## Computed mean nearest-neighbour distance and minimum direct gap of some crystals that contain zirconium

Using CP2K, the mean nearest-neighbour distance and minimum direct gap of 19 crystals that contain zirconium were calculated with PBE. The results are set out in the table below.

| crystal | mean nearest-neighbour distance (Å) | minimum direct gap (eV) |
|---|---|---|
| ZrSe2 (P4_2/nmc) | 2.7067 | 0.51 |
| KZrCuS3 (Cmcm) | 2.5066 | 0.63 |
| ZrZnCu2Se4 (I-42m) | 2.4794 | 0.72 |
| ZrHfSe4 (P2_1/m) | 2.7106 | 0.75 |
| ZrS2 (P2_1/c) | 2.5370 | 1.00 |
| Sr2ZrPbO6 (Amm2) | 2.1991 | 1.03 |
| ZrTi2SiO8 (P-1) | 1.8806 | 1.44 |
| ZrCoBi (half-Heusler) | 2.7082 | 1.55 |
| ZrHfSi2S8 (I-4m2) | 2.2165 | 1.62 |
| ZrPbS3 (P4mm) | 2.5408 | 1.78 |
| BaZrSn2O7 (Imma) | 2.1452 | 2.12 |
| Zr2HfPb3O9 (Cmmm) | 2.2204 | 2.40 |
| Zr7N4O8 (P-1) | 2.1065 | 2.90 |
| Zr2HfTiO8 (C222) | 2.0248 | 2.92 |
| Li2ZrWO6 (R3) | 1.9610 | 3.33 |
| ZrHf2GeO8 (C222) | 1.9957 | 3.74 |
| Zr3SnO8 (I-42m) | 2.0600 | 3.75 |
| CaZrO3 (P4mm) | 2.1066 | 4.01 |
| Zr3HfO8 (P2) | 2.0521 | 4.30 |

By and large, the mean nearest-neighbour distance falls as the minimum direct gap rises in this table, so that a larger minimum direct gap usually means a smaller mean nearest-neighbour distance. The tendency has exceptions. One is CaZrO3, which has a larger minimum direct gap than ZrTi2SiO8 (4.01 eV against 1.44 eV) but a mean nearest-neighbour distance of 2.1066 Å, larger than the 1.8806 Å of ZrTi2SiO8. A similar departure is seen with ZrCoBi and ZrZnCu2Se4. The minimum direct gap of ZrCoBi is larger than that of ZrZnCu2Se4, 1.55 eV against 0.72 eV, but its mean nearest-neighbour distance, 2.7082 Å, is larger than that of ZrZnCu2Se4, which is 2.4794 Å. Among the crystals listed, 11 contain oxygen. Their minimum direct gap averages 2.90 eV, compared with 1.07 eV for the others. The largest minimum direct gap in the table belongs to Zr3HfO8, at 4.30 eV, and the smallest to ZrSe2, at 0.51 eV.